### Crystals that contain cadmium compared by formation energy, Debye temperature and Young's modulus

Below are 9 crystals that contain cadmium with their formation energy, Debye temperature and Young's modulus, each calculated with r2SCAN using the unnamed code.

| crystal | formation energy (eV/atom) | elastic Debye temperature (K) | Young's modulus (GPa) |
|---|---|---|---|
| Mg2ZnCdO4 (Pm) | -2.11 | 405.9 | 102.7 |
| ZnCdSn2O4 (P4/mmm) | -0.90 | 309.2 | 96.1 |
| Cd3SeS2 (Imm2) | -0.80 | 203.8 | 45.0 |
| Mg2ZnCd2HgTe6 (C2) | -0.66 | 173.7 | 40.4 |
| BeCdHgSe3 (P3m1) | -0.54 | 191.1 | 46.8 |
| AlGa2Cd3Bi3Te3 (Cm) | -0.27 | 181.4 | 50.1 |
| Zn2CdCo6Si3 (Cmmm) | -0.19 | 509.3 | 253.1 |
| LiCd3 (Cu3Au type) | -0.15 | 178.2 | 40.3 |
| Cd3Ni (Cu3Au type) | 0.10 | 225.9 | 78.1 |

- The formation energy is highest for Cd3Ni (0.10 eV/atom) and lowest for Mg2ZnCdO4 (-2.11 eV/atom).
- Debye temperature and formation energy show no clear relation in this table.
- The 4 crystals that contain zinc have a mean formation energy of -0.96 eV/atom, the others one of -0.33 eV/atom.